### Overview of crystals that contain germanium with calculated transverse speed of sound and refractive index

We calculate the transverse speed of sound and refractive index of 11 crystals that contain germanium with PBEsol, using Quantum ESPRESSO, and collect the values in the table below.

```
crystal	structure	transverse speed of sound (km/s)	long-wavelength refractive index
Ge2SiN4	spinel	5.83	2.5
GeSiC2	R3m	5.75	2.7
SiGeO4	I4_1md	5.53	2.0
ZrSi4GeN8	F-43m	5.27	2.6
SiGe5C6	P31m	5.10	2.8
GeC	zinc blende	5.07	2.8
GeO2	rutile	4.62	2.1
GeSnO4	I-4m2	3.29	2.0
TiPdGe	half-Heusler	2.73	4.6
SiGeS4	I-4	2.42	2.4
Cs2GeF6	Fm-3m	1.26	1.5
```

Across these crystals, knowing the refractive index tells little about the transverse speed of sound. Cs2GeF6 marks the lower end of the refractive index values with 1.5, and TiPdGe the upper end with 4.6.